**Table of band gap and ionisation energy for films with (10-10) faces**

Below are HSE06 values of band gap and ionisation energy for 13 films with (10-10) faces, all calculated with VASP. The geometries come from a prior relaxation with PBE.

| crystal | crystal structure | film | band gap (eV) | ionisation energy (eV) |
|---|---|---|---|---|
| ScAlN2(10-10) | R-3m | 4.4 Å | 1.02 | 3.953 |
| NaS(10-10) | P-62m | 17.7 Å | 1.50 | 4.425 |
| InSb(10-10) | wurtzite | 16.2 Å | 0.86 | 4.868 |
| PbS(10-10) | P6_3mc | 10.7 Å | 1.36 | 5.300 |
| Si(10-10) | R-3 | 6.1 Å, H-capped | 2.18 | 5.463 |
| Cd2TeSe(10-10) | – | 8 Å, Te at the surface | 1.76 | 5.585 |
| Sc4Al3Ga2N9(10-10) | – | 8 Å, Ga at the surface | 0.91 | 5.792 |
| Hg2SeS(10-10) | P6_3mc | 11.3 Å | 0.92 | 5.934 |
| HgS(10-10) | P6_3mc | 3.7 Å | 1.45 | 6.019 |
| AlP(10-10) | wurtzite | 16.8 Å | 2.55 | 6.144 |
| CdSe(10-10) | – | 8 Å, Se at the surface | 2.19 | 6.275 |
| CdS(10-10) | P6_3mc | 3.6 Å | 2.88 | 6.369 |
| AlN(10-10) | wurtzite | 10.8 Å | 3.81 | 6.462 |

Crystals with a higher ionisation energy tend to have a larger band gap as well. Exceptions exist. One is Sc4Al3Ga2N9(10-10), whose ionisation energy of 5.792 eV is higher than the 4.425 eV of NaS(10-10), while its band gap of 0.91 eV is smaller than the 1.50 eV of NaS(10-10). Values of band gap range from 0.86 eV for InSb(10-10) to 3.81 eV for AlN(10-10).